### Net spin moment per atom and formation energy for a set of crystals that contain titanium

The table below lists the net spin moment per atom and formation energy of 6 crystals that contain titanium, all calculated with r2SCAN in GPAW. Whether all of these crystals can be prepared is not something these calculations can show, and a number of them exist only on paper.

```
crystal                net moment per atom (μB)  formation energy (eV/atom)
TiWSi2O8 (Imm2)                            0.00                     -2.6135
HfTi2VO8 (Cm)                              0.08                     -3.2059
HfTi2MoO8 (Pmmm)                           0.17                     -3.0301
TiHg (P4/nmm)                              0.26                     -0.0310
TiAl3Co3Mo (R-3m)                          0.59                     -0.2130
TiCuMo (half-Heusler)                      1.00                      0.9286
```

The highest formation energy in the table belongs to TiCuMo (0.9286 eV/atom), and the lowest to HfTi2VO8 (-3.2059 eV/atom). On the whole, the formation energy is higher where the net spin moment per atom is larger, although the trend is not strict. An example of an exception is provided by HfTi2VO8 and TiWSi2O8. The net spin moment per atom is larger for HfTi2VO8 (0.08 μB) than for TiWSi2O8 (0.00 μB), but the formation energy is lower for HfTi2VO8, at -3.2059 eV/atom against -2.6135 eV/atom. The 3 crystals that contain oxygen have a mean formation energy of -2.9498 eV/atom, compared with 0.2282 eV/atom for the rest.